### Band gap and effective electron mass of crystals of three elements

The following table brings together 8 crystals of three elements, with band gap and effective electron mass for each, as calculated with PBEsol+D3(BJ) in the program VASP. The geometry of each crystal came from an earlier relaxation with PBEsol, a method other than the one used for the values here.

| crystal | band gap (eV) | electron mass (mₑ) |
|---|---|---|
| ZnSiN2 (R3m) | 0.70 | 0.2 |
| MgZn4O5 (R3m) | 0.90 | 0.2 |
| CdPbSe2 (R3m) | 1.00 | 0.5 |
| Si5PbN8 (R-3m) | 1.04 | 0.3 |
| LaSO (Cmce) | 1.36 | 0.6 |
| MgZnSe2 (R3m) | 1.57 | 0.1 |
| K4TeSe (R-3m) | 2.01 | 0.3 |
| Si3Ge3N8 (C2) | 2.94 | 0.4 |

At one end of the range stands LaSO, whose effective electron mass of 0.6 mₑ is the largest here. At the other end is MgZnSe2, with 0.1 mₑ. In this set of crystals, the band gap does not appear to depend in any clear way on the effective electron mass.